### The volumes per atom of crystals of three elements

Below are calculated values for 10 crystals of three elements. The table gives the volumes per atom, computed with PBE in VASP. Unlike the other columns, the mean atomic mass was not calculated. It is taken from the formula.

```
crystal                     volume per atom (Å³)  mean atomic mass (u)
NbAl2B3 (Cmmm)                             10.85                  29.9
Y2Be2N (P4/mmm)                            24.55                  42.0
ZrPd2Se5 (Cmcm)                            24.94                  87.4
KNb3O (P4/mmm)                             17.99                  66.8
Zn3AsN (Pm-3m)                             14.57                  57.0
BaHgI4 (P-6m2)                             45.28                 140.9
GaPtSe3 (cubic perovskite)                 25.49                 100.3
Ho3RuP (P6/mmm)                            28.63                 125.4
SnBi2O (Cmmm)                              23.37                 138.2
Si2NF2 (I4/mmm)                            12.55                  21.6
```

Of all crystals in the table, BaHgI4 has the largest volume per atom and NbAl2B3 the smallest. Crystals with a higher mean atomic mass mostly have a larger volume per atom as well.

An exception to the trend: KNb3O has a higher mean atomic mass than Y2Be2N (66.8 u against 42.0 u), but a smaller volume per atom (17.99 Å³ against 24.55 Å³). A similar mean atomic mass does not mean a similar volume per atom. BaHgI4 has 140.9 u and SnBi2O has 138.2 u, but their volumes per atom are 45.28 Å³ and 23.37 Å³.